## Computed net spin moment per atom and band gap on the k-point mesh of crystals that contain lanthanum

This page collects the net spin moment per atom and band gap on the k-point mesh of 14 crystals that contain lanthanum, as calculated with PBE+U in VASP. A gap below 0.1 eV counts as zero.

\begin{tabular}{lrrr}
\hline
crystal & structure & net moment per atom (μB) & gap on the k-point mesh (eV) \\
\hline
Sr2LaMn3O7 & Pmmm & 1.029 & 0.00 \\
Li2LaGdSi3 & Cmcm & 1.014 & 0.00 \\
LaGdW2N6 & Amm2 & 0.700 & 0.00 \\
Sr4LaMn5O15 & C2/m & 0.640 & 0.00 \\
Sr2LaCo3O7 & P2 & 0.615 & 0.00 \\
BaLa2FeO5 & P4/mbm & 0.444 & 2.24 \\
LaMnWO6 & Cc & 0.444 & 1.50 \\
La3MnO6 & Cmc2\_1 & 0.400 & 0.91 \\
La3Fe5GeO14 & P3 & 0.217 & 2.45 \\
La2NiO4 & Cmce & 0.000 & 2.85 \\
CaLaNi2O5 & P4/mmm & 0.000 & 0.00 \\
La2Mn2SiO7 & P2\_12\_12 & 0.000 & 2.91 \\
La2MnPtO6 & P2\_1/c & 0.000 & 1.73 \\
CsLaVO4 & P4/nmm & 0.000 & 2.02 \\
\hline
\end{tabular}

Averaged over the 3 entries that contain strontium, the band gap on the k-point mesh comes to 0.00 eV, against 1.51 eV for the remaining crystals. There is a general tendency here: where the net spin moment per atom is larger, the band gap on the k-point mesh is usually smaller. Comparing BaLa2FeO5 and CaLaNi2O5 shows an exception. The net spin moment per atom is larger for BaLa2FeO5 (0.444 μB) than for CaLaNi2O5 (0.000 μB). The band gap on the k-point mesh, however, is larger for BaLa2FeO5 (2.24 eV) than for CaLaNi2O5 (0.00 eV).